**Indium-doped crystals and their change in volume per atom, substitution energy, density of states near the Fermi level and distance to the site's neighbours**

The table that follows gathers 19 indium-doped crystals together with their change in volume per atom, substitution energy, density of states near the Fermi level and distance to the site's neighbours. The values are not measured but calculated, with PBEsol as implemented in the unnamed code.

```
crystal,crystal structure,defect,change in volume (%),substitution energy (eV),DOS within 0.4 eV of the Fermi level (states/eV per atom),mean distance to neighbours (Å)
Si3C,Pm,"In-doped, cell of 24 atoms",3.68,0.58,0.1,2.26
IrO2,Pa-3,"In-doped, cell of 24 atoms",2.69,-1.27,0.6,2.13
ZnGaAu,P-62m,"In-doped, cell of 27 atoms",2.45,1.41,0.3,2.78
TiIrO4,Cmmm,"In-doped, cell of 24 atoms",2.42,-1.66,0.4,2.12
Sr2TiFeO6,P4/mmm,"In-doped, cell of 40 atoms",2.36,6.46,0.1,2.09
Si6GeC5,Pmm2,"In-doped, cell of 48 atoms",2.03,1.93,0.1,2.18
Ti2SiGe,Pmmm,"In-doped, cell of 32 atoms",1.77,1.23,0.6,2.85
LaSi2,I4_1/amd,"In-doped, cell of 30 atoms",1.66,0.68,0.5,2.55
Al8Mo3,C2/m,"In-doped, cell of 33 atoms",1.28,1.12,0.2,2.82
Si2GeSnC2,P3m1,"In-doped, cell of 36 atoms",1.21,1.50,0.2,2.18
Si5Sn,P-3m1,"In-doped, cell of 36 atoms",1.06,0.74,0.1,2.64
TiAl,P4/mmm,"In-doped, cell of 32 atoms",1.02,0.44,0.9,2.88
Pt7Ir,Cmmm,"In-doped, cell of 32 atoms",0.96,-1.55,1.4,2.79
TaNbAl6,C2/m,"In-doped, cell of 48 atoms",0.92,1.10,0.2,2.86
AgAu3,I4/mmm,"In-doped, cell of 32 atoms",0.62,-0.48,0.3,2.90
Sn,I4/mmm,"In-doped, cell of 32 atoms",0.11,0.07,0.5,3.49
ScAgSn,P-62m,"In-doped, cell of 27 atoms",-0.08,0.38,0.3,2.85
LiAg2Sn,Heusler,"In-doped, cell of 32 atoms",-0.33,0.02,0.2,2.82
SiGe4Sn5,R3m,"In-doped, cell of 30 atoms",-0.44,0.19,0.1,2.75
```

Looking down the table, I see that the crystals with a larger change in volume per atom mostly show a smaller distance to the site's neighbours. Consider In-doped TiAl and In-doped SiGe4Sn5. The change in volume per atom is 1.02 % for In-doped TiAl and -0.44 % for In-doped SiGe4Sn5, so In-doped TiAl has the larger change in volume per atom. Its distance to the site's neighbours, however, is larger: 2.88 Å, as against 2.75 Å. Although the change in volume per atom of In-doped ZnGaAu (2.45 %) is close to that of In-doped TiIrO4 (2.42 %), their distances to the site's neighbours differ markedly, at 2.78 Å and 2.12 Å. All defect energies refer to neutral defects, with atoms exchanged with the pure elements.